Computed band gap and volume per atom: crystals of space group C2/c that contain oxygen

The band gap and volume per atom shown here for 12 crystals of space group C2/c that contain oxygen are calculated values. GPAW was used, with PBEsol as the method.

| crystal | band gap (eV) | volume per atom (Å³) |
|---|---|---|
| InCuO | 0.000 | 17.7 |
| ScInSi2O7 | 3.576 | 11.8 |
| Al2O3 | 4.516 | 11.8 |
| CsLuC2O6 | 4.344 | 15.0 |
| CaCoSi2O6 | 0.000 | 11.0 |
| BiO2 | 1.159 | 14.1 |
| RbNaTiO3 | 3.581 | 14.8 |
| LuScTi2O7 | 3.565 | 13.5 |
| Ta2O5 | 3.095 | 12.0 |
| NaInSi2O6 | 3.650 | 11.8 |
| NaScSi2O6 | 5.069 | 11.5 |
| Ge2SnO6 | 2.179 | 13.5 |

In this table, volume per atom and band gap do not appear to be related in any clear way. Averaged over the 3 crystals that contain sodium, the band gap is 4.100 eV. For the remaining crystals, the average is 2.493 eV. Not all of these crystals are necessarily possible to make. Calculations of this kind cannot show this, and some of the crystals exist only on paper.